**Results for films with (11-20) faces: ionisation energy and minimum direct gap**

We calculated the ionisation energy and minimum direct gap of 18 films with (11-20) faces with HSEsol, using VASP 6.6.1, and collect the values below. The crystal structures had been relaxed with PBEsol before these calculations.

```json
[
  {"crystal": "KBrO3(11-20)", "crystal structure": "R3m", "film": "11.8 Å", "ionisation energy (eV)": 7.616, "minimum direct gap (eV)": 5.487},
  {"crystal": "CdO(11-20)", "crystal structure": "wurtzite", "film": "3.6 Å", "ionisation energy (eV)": 7.012, "minimum direct gap (eV)": 2.597},
  {"crystal": "MgZn3O4(11-20)", "crystal structure": "R3m", "film": "6.5 Å", "ionisation energy (eV)": 6.985, "minimum direct gap (eV)": 3.275},
  {"crystal": "Al2PN(11-20)", "crystal structure": "P3m1", "film": "3.5 Å", "ionisation energy (eV)": 6.415, "minimum direct gap (eV)": 3.670},
  {"crystal": "Cd2HgSeS2(11-20)", "crystal structure": "P3m1", "film": "4.2 Å", "ionisation energy (eV)": 6.315, "minimum direct gap (eV)": 2.624},
  {"crystal": "KNaI2(11-20)", "crystal structure": "R-3m", "film": "9.4 Å", "ionisation energy (eV)": 6.286, "minimum direct gap (eV)": 4.399},
  {"crystal": "Al2InP3(11-20)", "crystal structure": "P3m1", "film": "5.9 Å", "ionisation energy (eV)": 6.054, "minimum direct gap (eV)": 1.263},
  {"crystal": "MgZnTe2(11-20)", "crystal structure": "R3m", "film": "6.6 Å", "ionisation energy (eV)": 6.010, "minimum direct gap (eV)": 2.748},
  {"crystal": "Al2AsP(11-20)", "crystal structure": "R3m", "film": "15.8 Å", "ionisation energy (eV)": 5.981, "minimum direct gap (eV)": 2.161},
  {"crystal": "CdHgTeSe(11-20)", "crystal structure": "R3m", "film": "4.5 Å", "ionisation energy (eV)": 5.856, "minimum direct gap (eV)": 2.342},
  {"crystal": "AlIn2AsP2(11-20)", "crystal structure": "P3m1", "film": "6.1 Å", "ionisation energy (eV)": 5.739, "minimum direct gap (eV)": 1.259},
  {"crystal": "ScCuS2(11-20)", "crystal structure": "P3m1", "film": "7.4 Å", "ionisation energy (eV)": 5.732, "minimum direct gap (eV)": 2.455},
  {"crystal": "AlGaPN(11-20)", "crystal structure": "P3m1", "film": "7.0 Å", "ionisation energy (eV)": 5.703, "minimum direct gap (eV)": 2.103},
  {"crystal": "Al2SbP(11-20)", "crystal structure": "P3m1", "film": "6.1 Å", "ionisation energy (eV)": 5.548, "minimum direct gap (eV)": 1.448},
  {"crystal": "Al4C3(11-20)", "crystal structure": "R-3m", "film": "8.3 Å", "ionisation energy (eV)": 5.272, "minimum direct gap (eV)": 1.900},
  {"crystal": "GeTe(11-20)", "crystal structure": "R3m", "film": "10.4 Å", "ionisation energy (eV)": 4.963, "minimum direct gap (eV)": 0.940},
  {"crystal": "NaBeAs(11-20)", "crystal structure": "P6_3/mmc", "film": "5.7 Å", "ionisation energy (eV)": 4.953, "minimum direct gap (eV)": 1.959},
  {"crystal": "BiSb(11-20)", "crystal structure": "R3m", "film": "13.3 Å", "ionisation energy (eV)": 4.728, "minimum direct gap (eV)": 0.532}
]
```

In most pairs of crystals, the one with the higher ionisation energy also has the larger minimum direct gap. Al2InP3(11-20) and ScCuS2(11-20) go against this tendency. Al2InP3(11-20) has the higher ionisation energy (6.054 eV against 5.732 eV), yet its minimum direct gap, 1.263 eV, is smaller than that of ScCuS2(11-20), 2.455 eV. Another exception appears for CdO(11-20) and KNaI2(11-20). The ionisation energy of CdO(11-20) is higher (7.012 eV against 6.286 eV), while its minimum direct gap of 2.597 eV is smaller than the 4.399 eV of KNaI2(11-20). The 3 crystals that contain oxygen have a mean ionisation energy of 7.204 eV, the others one of 5.704 eV. KBrO3(11-20) reaches the highest ionisation energy in the table (7.616 eV), while BiSb(11-20) has the lowest (4.728 eV).